A table of density of states near the Fermi level and outward shift of the neighbours for point defects in crystals that contain molybdenum

Using Quantum ESPRESSO 7.5 with PBE, I calculated the density of states near the Fermi level and outward shift of the neighbours of 9 point defects in crystals that contain molybdenum, and these are the values.

| crystal | crystal structure | defect | DOS within 0.4 eV of the Fermi level (states/eV per atom) | mean outward shift of neighbours (Å) |
|---|---|---|---|---|
| RuMo | WC type | Ru-on-Mo antisite, cell of 36 atoms | 0.9 | -0.020 |
| Ru6WMo | P-6m2 | Ru vacancy (site 2 of 2), cell of 23 atoms | 1.0 | -0.013 |
| ZrMo2 | cubic Laves | Zr vacancy, cell of 23 atoms | 0.9 | -0.013 |
| WMo | P4/mmm | Mo-on-W antisite, +0.75% biaxial strain in the (001) plane, cell of 32 atoms | 0.6 | -0.002 |
| GaMo3 | Pm-3n | Mo-on-Ga antisite, cell of 32 atoms | 0.5 | 0.012 |
| Re2MoO9 | Cmmm | Mo-on-Re antisite, cell of 24 atoms | 0.2 | 0.022 |
| AlPtMo6 | Pm-3 | Pt-on-Al antisite, cell of 32 atoms | 0.8 | 0.024 |
| Al5CuWMo | P4/mmm | Mo-on-Cu antisite, cell of 32 atoms | 0.4 | 0.025 |
| MoN | P6_3/mmc | Mo vacancy (site 1 of 2), cell of 31 atoms | 0.4 | 0.037 |

In general, where the density of states near the Fermi level is higher, the outward shift of the neighbours tends to be smaller. The Pt-on-Al antisite in AlPtMo6 and the Mo-on-Ga antisite in GaMo3 go against this. The Pt-on-Al antisite in AlPtMo6 has the higher density of states near the Fermi level of the two (0.8 states/eV per atom against 0.5 states/eV per atom), but its outward shift of the neighbours of 0.024 Å is larger than the 0.012 Å of the Mo-on-Ga antisite in GaMo3. The largest outward shift of the neighbours I found is that of the Mo vacancy in MoN (0.037 Å). The smallest outward shift of the neighbours is that of the Ru-on-Mo antisite in RuMo (-0.020 Å).